The table lists the formation energy, minimum optical phonon frequency and maximum zone-centre phonon frequency without LO shift of 10 crystals of three elements, calculated with SevenNet-l3i5 in SevenNet 0.13.0.

```
crystal,structure,formation energy (eV/atom),min. optical phonon at Γ (cm⁻¹),"max. phonon at Γ, no LO shift (cm⁻¹)"
La2Si2O7,Cmc2_1,-3.023,-130.9,912.1
TiCrN2,P-6m2,-0.963,69.8,520.2
MgHgSe2,R3m,-0.703,38.5,252.4
MnCoP,P-62m,-0.627,117.2,392.9
SrRuS3,cubic perovskite,-0.553,-191.1,257.9
VGaGe,Fdd2,-0.221,85.8,302.4
TaAl2Ni,I4/mmm,-0.204,-87.5,360.4
ZnCd2Pt,P4/mmm,-0.182,80.3,189.9
GaSbTe3,Immm,-0.100,-42.6,127.3
GeSe4C,C2,0.207,-93.0,731.4
```

Knowing the minimum optical phonon frequency of a crystal here says little about its maximum zone-centre phonon frequency without LO shift.

Negative entries in the table denote imaginary frequencies. Their presence shows that the structure is not stable in this form.